Calculated band gap, effective hole mass and mean nearest-neighbour distance of crystals that contain germanium

This table collects calculated band gap, effective hole mass and mean nearest-neighbour distance for 9 crystals that contain germanium, obtained with rev-vdW-DF2 in VASP.

| crystal | structure | band gap (eV) | hole mass (mₑ) | mean nearest-neighbour distance (Å) |
|---|---|---|---|---|
| Ge8Te2Se3S3 | Pm | 0.36 | 0.308 | 2.54 |
| Ge2Sb2S5 | P-3m1 | 0.38 | 0.362 | 2.69 |
| Ge2SeS | Cc | 0.89 | 0.429 | 2.49 |
| Ge8TeSe4S3 | Pm | 0.69 | 0.460 | 2.53 |
| GeSnS4 | P-3m1 | 0.55 | 0.907 | 2.52 |
| GeO | P4/nmm | 1.07 | 1.349 | 2.08 |
| ZnGe2SnO4 | Cm | 1.20 | 1.598 | 1.96 |
| MgGeSn2O6 | R3 | 1.89 | 1.987 | 2.09 |
| GeF2 | P2_12_12_1 | 4.08 | 2.422 | 1.91 |

The largest band gap in the table belongs to GeF2 (4.08 eV), the smallest to Ge8Te2Se3S3 (0.36 eV). Crystals with a larger band gap mostly have a larger effective hole mass as well, though not without exception. The tendency does not hold for Ge2SeS and GeSnS4. With 0.89 eV against 0.55 eV, Ge2SeS leads in band gap, while its effective hole mass of 0.429 mₑ is smaller than the 0.907 mₑ of GeSnS4. A mean band gap of 0.57 eV holds for the 5 crystals that contain sulfur, and a mean of 2.06 eV for all others.